### Calculated values of mean nearest-neighbour distance and density for crystals of space group Pmm2

For 14 crystals of space group Pmm2, the mean nearest-neighbour distance and density were calculated with PBEsol, using VASP 6.6.1, and are given in the following table. The column of mean atomic masses does not derive from the calculations. It follows from the composition given by the formula.

| crystal | mean nearest-neighbour distance (Å) | density (g/cm³) | mean atomic mass (u) |
|---|---|---|---|
| KTi2AlO6 | 1.85 | 3.178 | 25.78 |
| TiVN2 | 2.07 | 5.889 | 31.71 |
| SrMgHfTiO6 | 1.99 | 5.556 | 43.43 |
| TiFeSb2O6 | 1.92 | 5.659 | 44.32 |
| Al5NiRh2 | 2.50 | 5.989 | 49.93 |
| HfW2SiO10 | 1.82 | 7.050 | 52.45 |
| Al4Co2RhRu | 2.48 | 7.277 | 53.72 |
| Mg3SbAs | 2.72 | 3.414 | 53.92 |
| AlCuRh2 | 2.57 | 9.393 | 74.09 |
| Zn2BeHgTe2Se2 | 2.43 | 6.273 | 94.19 |
| Cu4AuPd3 | 2.58 | 11.964 | 96.30 |
| HfW3C2N2 | 2.14 | 15.309 | 97.76 |
| BaCaAu2Si2 | 2.73 | 7.164 | 104.59 |
| CeAuBiSb | 3.05 | 11.193 | 166.96 |

The largest mean nearest-neighbour distance in the table belongs to CeAuBiSb, with 3.05 Å, and the smallest to HfW2SiO10, with 1.82 Å. The mean atomic mass and the mean nearest-neighbour distance tend to rise together across the table. Of HfW2SiO10 and TiVN2, it is HfW2SiO10 that has the higher mean atomic mass (52.45 u, against 31.71 u for TiVN2). Its mean nearest-neighbour distance, however, is smaller: 1.82 Å against 2.07 Å. Another case of this kind concerns HfW3C2N2 and Mg3SbAs. Although the mean atomic mass of HfW3C2N2 (97.76 u) is higher than that of Mg3SbAs (53.92 u), the mean nearest-neighbour distance of HfW3C2N2, 2.14 Å, is smaller than the 2.72 Å found for Mg3SbAs.